A comparison of mean nearest-neighbour distance, lattice thermal conductivity at 300 K and band gap across crystals of space group P2_1/c

This table summarises the mean nearest-neighbour distance, lattice thermal conductivity at 300 K and band gap of 6 crystals of space group P2_1/c. The values are not measured but were calculated with r2SCAN in the unnamed plane-wave code.

| crystal | mean nearest-neighbour distance (Å) | lattice thermal conductivity at 300 K (W/(m K)) | band gap (eV) |
|---|---|---|---|
| TiO2 | 1.91 | 10 | 2.7 |
| HfO2 | 2.07 | 12 | 4.6 |
| ZrO2 | 2.09 | 10 | 4.2 |
| CoAs2 | 2.33 | 28 | 0.2 |
| RhAs2 | 2.44 | 28 | 0.4 |
| IrAs2 | 2.44 | 29 | 0.9 |

In general, the mean nearest-neighbour distance increases with the lattice thermal conductivity at 300 K, although the correspondence is not strict. One departure concerns HfO2 and ZrO2. With a lattice thermal conductivity at 300 K of 12 W/(m K), HfO2 exceeds ZrO2 (10 W/(m K)), while its mean nearest-neighbour distance, at 2.07 Å, is smaller than that of ZrO2, at 2.09 Å.